Mean nearest-neighbour distance, band gap and surface energy for a set of films with (010) faces that contain antimony

I ran PBEsol calculations in GPAW 26.7.0 for 13 films with (010) faces that contain antimony, and the table below gives the mean nearest-neighbour distance, band gap and surface energy that came out of them.

```
crystal           crystal structure    film  mean nearest-neighbour distance (Å)  band gap (eV)  surface energy (J/m²)
Al4SbAs2P(010)                   Cm   8.1 Å                                2.425           0.97                  0.728
In3SbP2(010)                   Imm2  19.4 Å                                2.581           0.34                  0.688
Al2InSbAs2(010)                Imm2   8.5 Å                                2.527           0.52                  0.640
AlGa2Sb3(010)                  Imm2   6.5 Å                                2.649           0.00                  0.572
Ga3In2SbAs4(010)                 Cm   8.4 Å                                2.505           0.94                  0.563
Al2In3SbAs4(010)                 Cm   4.3 Å                                2.510           1.53                  0.507
In2BiSb(010)                 P2_1/m   9.7 Å                                3.004           0.00                  0.500
In3Sb2As(010)                  Imm2   6.8 Å                                2.711           0.22                  0.496
GaIn3Sb2As2(010)                 Cm   8.8 Å                                2.590           0.79                  0.487
AlIn2Sb2P(010)                   Cm   4.4 Å                                2.493           1.45                  0.470
Ga3SbAs2(010)                    Cc   3.6 Å                                2.457           1.53                  0.469
In3SbAsP(010)                    Cm   4.4 Å                                2.562           1.45                  0.446
GaIn2BiSb2(010)                Imm2   9.2 Å                                2.758           0.27                  0.445
```

As far as this table goes, the surface energy shows no clear dependence on the mean nearest-neighbour distance. A similar mean nearest-neighbour distance does not guarantee a similar surface energy: In3SbP2(010) and In3SbAsP(010) have mean nearest-neighbour distances of 2.581 Å and 2.562 Å but surface energies of 0.688 J/m² and 0.446 J/m². The surface energy ranges from 0.445 J/m² for GaIn2BiSb2(010) up to 0.728 J/m² for Al4SbAs2P(010).